This table brings together 7 crystals of space group P4/nmm and reports their density of states near the Fermi level and elastic constant C44, which we compute with r2SCAN in VASP 6.6.1. We derive the mean atomic mass from the formula rather than from the calculations.

```
crystal,DOS within 0.2 eV of the Fermi level (states/eV per atom),C44 (GPa),mean atomic mass (u)
MoSeO,0.566,4,63.6
BaMgSi,0.094,21,63.2
SrMgSi,0.055,35,46.7
NbSiAs,0.183,66,65.3
ZrAg,0.543,72,99.5
NbSiBi,0.267,98,110.0
TaPd,0.501,118,143.7
```

The table shows a tendency for the mean atomic mass to increase along with the elastic constant C44. SrMgSi and MoSeO run against this trend: SrMgSi has the higher elastic constant C44 (35 GPa against 4 GPa), yet its mean atomic mass is lower, 46.7 u against 63.6 u. Of all entries, TaPd shows the highest elastic constant C44 (118 GPa), while MoSeO shows the lowest (4 GPa).